**Results for crystals of space group I4mm that contain gallium: mean nearest-neighbour distance, lattice parameter c and density of states near the Fermi level**

The table lists mean nearest-neighbour distance, lattice parameter c and density of states near the Fermi level for 9 crystals of space group I4mm that contain gallium, all calculated with PBEsol in GPAW.

| crystal | mean nearest-neighbour distance (Å) | c (Å) | DOS within 0.2 eV of the Fermi level (states/eV per atom) |
|---|---|---|---|
| LaGa3Rh | 2.5980 | 10.484 | 0.6 |
| BaZn3Ga | 2.7691 | 10.513 | 0.6 |
| SrZn3Ga | 2.6952 | 10.559 | 0.4 |
| GaAuSn | 2.8602 | 11.779 | 0.4 |
| GaAgSn | 2.8826 | 12.207 | 0.4 |
| GaCuSn | 2.7013 | 11.585 | 0.4 |
| CaZn3Ga | 2.6229 | 10.643 | 0.4 |
| LaGa3Cu | 2.5608 | 10.326 | 0.3 |
| GaMoAs | 2.6469 | 8.343 | 0.2 |

The mean nearest-neighbour distance ranged from 2.5608 Å for LaGa3Cu to 2.8826 Å for GaAgSn. Where the mean nearest-neighbour distance was larger, the lattice parameter c was mostly larger too. BaZn3Ga and CaZn3Ga did not fit the tendency. BaZn3Ga had the larger mean nearest-neighbour distance, 2.7691 Å against 2.6229 Å, and still the smaller lattice parameter c, 10.513 Å against 10.643 Å. The series GaCuSn 2.7013 Å, GaAgSn 2.8826 Å, GaAuSn 2.8602 Å replaced one element by the next in its group, and the mean nearest-neighbour distance changed direction along the way.